## Calculated mean nearest-neighbour distances of crystals that contain hafnium

The table lists mean nearest-neighbour distances for 12 crystals that contain hafnium, calculated with MACE-MPA-0 in MACE. The mean atomic mass is derived from the formula alone.

```
crystal,structure,mean atomic mass (u),mean nearest-neighbour distance (Å)
HfSi3O8,Pmm2,33,1.81
HfSi2SnO8,P2/m,40,1.85
HfNbO4,Pc,56,2.08
Hf2Ti3CN4,R3m,57,2.18
Zr2HfCN2,P-3m1,67,2.28
NaHf2BiO6,I-42m,68,2.18
Zr2HfTiN2,Amm2,73,2.18
ZrHfCN,Pmm2,74,2.30
HfC,P6_3mc,95,2.19
HfTaCN,Pmm2,96,2.27
Hf4Al2CO,P-3m1,99,2.42
Zr3Hf3O2,P321,105,2.26
```

As mean atomic mass rises, mean nearest-neighbour distance mostly rises too. Against this tendency, the mean atomic mass of HfC exceeds that of Zr2HfCN2 (95 u against 67 u), while its mean nearest-neighbour distance is smaller: 2.19 Å against 2.28 Å. The largest mean nearest-neighbour distance belongs to Hf4Al2CO (2.42 Å), the smallest to HfSi3O8 (1.81 Å).